**Table of density and mean nearest-neighbour distance for crystals of four elements**

Here are calculated density and mean nearest-neighbour distance for 11 crystals of four elements. The calculations were done with PBEsol in VASP. The mean atomic mass needs no calculation and follows directly from each formula.

| crystal | density (g/cm³) | mean atomic mass (u) | mean nearest-neighbour distance (Å) |
|---|---|---|---|
| Mg2AlTlCl8 (Cmmm) | 3.03 | 47 | 2.39 |
| Na2AlGaF8 (Amm2) | 3.24 | 25 | 1.92 |
| Rb2KBiF6 (Fm-3m) | 4.15 | 53 | 2.49 |
| MnMoB2O6 (R-3) | 4.68 | 27 | 1.52 |
| GaSnBO4 (Pnma) | 5.16 | 38 | 1.65 |
| Zn2CdTeSe2 (P3m1) | 5.60 | 88 | 2.49 |
| Ti2TaAl8W (Imm2) | 6.06 | 56 | 2.68 |
| ZrGe2SnO8 (P2/m) | 6.10 | 40 | 1.93 |
| HfNbV2O8 (Pmmm) | 6.35 | 42 | 1.96 |
| CsLaSn2O6 (I-42m) | 7.22 | 61 | 2.21 |
| ZnCd2WN4 (Pc) | 7.83 | 66 | 1.99 |

Of all entries, Ti2TaAl8W has the largest mean nearest-neighbour distance, at 2.68 Å, and MnMoB2O6 has the smallest, at 1.52 Å. On the whole, mean atomic mass rises with mean nearest-neighbour distance in this table, with some exceptions. One exception is Rb2KBiF6: its mean nearest-neighbour distance is larger than that of ZnCd2WN4 (2.49 Å against 1.99 Å), yet its mean atomic mass is lower (53 u against 66 u).